A table of mean nearest-neighbour distance, formation energy and band gap for crystals of four elements

Each row of the table below is one of 20 crystals of four elements. The columns give the mean nearest-neighbour distance, formation energy and band gap, which we calculated with MS-PBEl in VASP.

```
crystal     structure  mean nearest-neighbour distance (Å)  formation energy (eV/atom)  band gap (eV)
AlGa2Cu3O6       C2/m                                1.899                       -1.51           1.27
Sr2AgAuO4        C2/m                                2.182                       -1.49           1.66
Sr2LiAuO4      P4/mmm                                2.189                       -1.87           1.70
Zr2HfAlN         Cmcm                                2.385                       -0.97           0.00
Li3Al2GaO6         Cm                                1.790                       -2.25           1.84
Sc2TaNbO8        Immm                                2.004                       -3.05           2.52
CaAlAsO        P6_3mc                                2.095                       -1.88           2.47
Sr2CuAuO4        C2/m                                2.104                       -1.54           1.44
TiMoSiC3         P3m1                                1.957                        0.17           0.00
TaWSi2Ge2        Cmmm                                2.673                       -0.20           0.00
SrReTeO6         P312                                2.043                       -1.61           0.00
WMoSi2Ge2        Cmmm                                2.624                       -0.21           0.00
Ga2CuAgSe4        I-4                                2.464                       -0.40           0.28
CaGaAsO        P6_3mc                                2.144                       -1.61           1.72
Nb2Co2SiGe      P-4m2                                2.431                       -0.59           1.08
TiWSiC3          P3m1                                1.956                        0.18           0.00
AgPbBO4           I-4                                1.697                       -1.07           0.00
CaInAsO        P6_3mc                                2.314                       -1.42           1.02
BaAl2SnO6      P4/mmm                                2.018                       -2.18           0.00
TiCrSiC3         P3m1                                1.934                        0.13           0.00
```

In the series CaAlAsO 2.47 eV, CaGaAsO 1.72 eV, CaInAsO 1.02 eV, only one element changed, each time to the next one down the same group. Each step lowered the band gap. When we sorted the crystals by band gap, the formation energy mostly went the other way: where the band gap was larger, the formation energy was usually lower. The trend breaks for Sr2AgAuO4 and BaAl2SnO6. Although the band gap of Sr2AgAuO4 is larger (1.66 eV, compared with 0.00 eV for BaAl2SnO6), the formation energy of Sr2AgAuO4 is higher (-1.49 eV/atom, compared with -2.18 eV/atom). Averaged over the 12 crystals that contain oxygen, the band gap was 1.30 eV. Averaged over the others, it was 0.17 eV.